## Crystals of space group Imm2 that contain selenium: minimum optical phonon frequency and transverse speed of sound

For 16 crystals of space group Imm2 that contain selenium we give the minimum optical phonon frequency and transverse speed of sound. All values were computed with PBEsol using the unnamed code.

\begin{tabular}{lrr}
\hline
crystal & min. optical phonon at Γ (cm⁻¹) & transverse speed of sound (km/s) \\
\hline
MgBe4Se4S & 66.69 & 3.244 \\
Zn3TeSeS & 55.19 & 2.319 \\
Zn3Te2Se & 53.54 & 2.124 \\
Be4CdSe4S & 52.71 & 3.029 \\
Cu2GeSe2S & 52.27 & 2.316 \\
Zn5TeSe2S2 & 46.41 & 2.401 \\
Zn4BeTe2Se3 & 44.82 & 2.321 \\
Zn4CdTe4Se & 40.11 & 1.971 \\
Mg2Zn2CdSe5 & 38.52 & 2.044 \\
Zn4CdTeSe4 & 34.76 & 2.074 \\
Cd3TeSeS & 34.15 & 1.657 \\
Be4HgSe4S & 29.32 & 2.792 \\
ZnCdHgSe3 & 26.72 & 1.665 \\
Zn3Hg2Se5 & 24.55 & 1.813 \\
MgCdHg3Se5 & 20.63 & 1.465 \\
Hg3TeSeS & 16.36 & 1.309 \\
\hline
\end{tabular}

On the whole, the minimum optical phonon frequency is higher where the transverse speed of sound is higher. The tendency does not hold for Be4HgSe4S and Zn3Te2Se. Although Be4HgSe4S has the higher transverse speed of sound of the two (2.792 km/s, 2.124 km/s), its minimum optical phonon frequency of 29.32 cm⁻¹ is lower than the 53.54 cm⁻¹ of Zn3Te2Se. Crystals that contain mercury (5 of them) have an average minimum optical phonon frequency of 23.52 cm⁻¹, and the others one of 47.20 cm⁻¹. The extremes of minimum optical phonon frequency are MgBe4Se4S with 66.69 cm⁻¹ and Hg3TeSeS with 16.36 cm⁻¹.